We calculated band gap and reflectance at 589 nm for 8 crystals of three elements. The method was WC and the program was Elk 10.4.9. The results are collected in the table below. The crystal structures were relaxed beforehand with HSE06, a different method from the one used for these values.

```json
[
  {"crystal": "Mg2ZnAs2", "structure": "P3m1", "band gap (eV)": 0.5, "reflectance at 589 nm (%)": 43.94},
  {"crystal": "MgSiAs2", "structure": "I-42d", "band gap (eV)": 1.1, "reflectance at 589 nm (%)": 40.34},
  {"crystal": "Mg3ZnS4", "structure": "P-43m", "band gap (eV)": 2.8, "reflectance at 589 nm (%)": 16.54},
  {"crystal": "LaAlO3", "structure": "cubic perovskite", "band gap (eV)": 3.5, "reflectance at 589 nm (%)": 15.28},
  {"crystal": "CaHF", "structure": "P4_222", "band gap (eV)": 3.2, "reflectance at 589 nm (%)": 8.73},
  {"crystal": "CaHF", "structure": "P-43m", "band gap (eV)": 3.6, "reflectance at 589 nm (%)": 8.60},
  {"crystal": "CaHF", "structure": "P4/nmm", "band gap (eV)": 2.5, "reflectance at 589 nm (%)": 8.58},
  {"crystal": "CaHF", "structure": "half-Heusler", "band gap (eV)": 4.5, "reflectance at 589 nm (%)": 7.75}
]
```

Of all the crystals here, Mg2ZnAs2 has the highest reflectance at 589 nm, with 43.94 %. The lowest reflectance at 589 nm is found for CaHF (half-Heusler), with 7.75 %. On the whole, a higher reflectance at 589 nm goes with a smaller band gap in this table. A few crystals may not follow this. LaAlO3 and CaHF (P4/nmm) go against this tendency. LaAlO3 has the higher reflectance at 589 nm of the two (15.28 % and 8.58 %), but its band gap of 3.5 eV is larger than that of CaHF (P4/nmm), which is 2.5 eV. The 3 crystals that contain magnesium have a mean reflectance at 589 nm of 33.61 %. For the rest, the mean is 9.79 %. Band gaps calculated with WC are usually smaller than measured ones.